For 11 point defects in crystals that contain phosphorus, the defect formation energy and maximum gap near the Fermi level were calculated with PBEsol using Quantum ESPRESSO 7.5 and are given below.

| crystal | crystal structure | defect | defect formation energy (eV) | max. gap near the Fermi level (eV) |
|---|---|---|---|---|
| Ga2In2AsP3 | Pmm2 | As-on-P antisite (site 2 of 2), cell of 32 atoms | 0.15 | 0.5 |
| AlGa5PN5 | R3 | P-on-N antisite (site 3 of 3), cell of 24 atoms | 2.37 | 0.8 |
| AlIn3As2P2 | Pm | Al-on-In antisite (site 3 of 3), cell of 32 atoms | −0.54 | 0.5 |
| Al2Ga2AsP3 | Pm | Al-on-Ga antisite (site 4 of 4), cell of 32 atoms | −0.28 | 1.2 |
| GaInP2 | R3m | P vacancy (next to 3 Ga and 1 In), cell of 27 atoms | 3.07 | 0.6 |
| AlInAsP | R3m | As-on-In antisite, cell of 28 atoms | 1.74 | 0.7 |
| AlInP2 | R3m | In-on-Al antisite, cell of 28 atoms | 0.65 | 1.3 |
| Ga3InAs2P2 | Pmm2 | P vacancy (next to 2 Ga and 2 In), +1% biaxial strain in the (001) plane, cell of 31 atoms | 2.69 | 0.4 |
| AlGa3P4 | P-43m | P-on-Ga antisite, cell of 32 atoms | 2.65 | 0.6 |
| Sr3GaP3 | Cmce | Sr vacancy (8-fold site), cell of 27 atoms | 4.46 | 0.6 |
| Ga3AsP2 | P3m1 | As-on-P antisite (site 2 of 2), cell of 24 atoms | 0.21 | 1.2 |

The In-on-Al antisite in AlInP2 shows the largest maximum gap near the Fermi level in the table, 1.3 eV, while the P vacancy in Ga3InAs2P2 shows the smallest, 0.4 eV. A plot of the defect formation energy against the maximum gap near the Fermi level would show no clear trend for this set. The defects carry no charge, and the pure elements serve as the reservoir for exchanged atoms in the energies.